## Record of band gaps for crystals that contain tin

Below: band gaps for 8 crystals that contain tin, as calculated with PBE+D4 in the unnamed code. The mean atomic mass was added from the formula and did not come from the calculations.

```json
[
  {"crystal": "SrSnO3", "structure": "I4/mcm", "band gap (eV)": 1.77, "mean atomic mass (u)": 51},
  {"crystal": "BaSnO3", "structure": "cubic perovskite", "band gap (eV)": 0.70, "mean atomic mass (u)": 61},
  {"crystal": "CsSnI3", "structure": "cubic perovskite", "band gap (eV)": 0.26, "mean atomic mass (u)": 126},
  {"crystal": "SnSe2", "structure": "CdI2 type", "band gap (eV)": 0.38, "mean atomic mass (u)": 92},
  {"crystal": "ZnSnP2", "structure": "I-42d", "band gap (eV)": 0.86, "mean atomic mass (u)": 62},
  {"crystal": "SnTe", "structure": "rock salt", "band gap (eV)": 0.09, "mean atomic mass (u)": 123},
  {"crystal": "SnO", "structure": "rock salt", "band gap (eV)": 1.05, "mean atomic mass (u)": 67},
  {"crystal": "ZnSnO3", "structure": "R3c", "band gap (eV)": 1.24, "mean atomic mass (u)": 46}
]
```

A higher mean atomic mass tended to go with a smaller band gap in this table. One case ran the other way: SnO, with the higher mean atomic mass (67 u against 61 u for BaSnO3), had a band gap of 1.05 eV, larger than the 0.70 eV of BaSnO3. The largest band gap in the table was found for SrSnO3, at 1.77 eV. The smallest band gap was that of SnTe, at 0.09 eV.